For 11 crystals of four elements, effective hole mass, volume per atom and maximum zone-centre phonon frequency without LO shift were calculated with PBEsol in the unnamed code and are tabulated below.

```
crystal	hole mass (mₑ)	volume per atom (Å³)	max. phonon at Γ, no LO shift (cm⁻¹)
Pb6Te3SeS2 (P31m)	0.44	37.90	177
InSb2BrO4 (P4/mmm)	0.70	15.50	546
LiAl2AgTe4 (I-4)	0.38	29.58	329
ZrGePb2O6 (Amm2)	0.52	13.48	737
Y3Sc2InN6 (C2/m)	0.45	13.04	588
CsRbPb2Br6 (Pmn2_1)	1.39	35.67	148
Al3GaIn2P6 (P3m1)	0.31	21.96	451
Mg2ZnCd2Te5 (R3m)	0.25	32.56	276
MgCdH3F (Amm2)	0.63	11.44	1420
Sr2ZnAsP (Cmc2_1)	0.28	25.35	260
AlGaSbAs (R3m)	0.11	25.66	322
```

Crystals whose maximum zone-centre phonon frequency without LO shift is higher tend to have a smaller volume per atom. Compared with Sr2ZnAsP, LiAl2AgTe4 has a higher maximum zone-centre phonon frequency without LO shift (329 cm⁻¹, 260 cm⁻¹) and still a larger volume per atom (29.58 Å³, 25.35 Å³). Some of these crystals exist only on paper, and calculations of this kind do not show which can be made.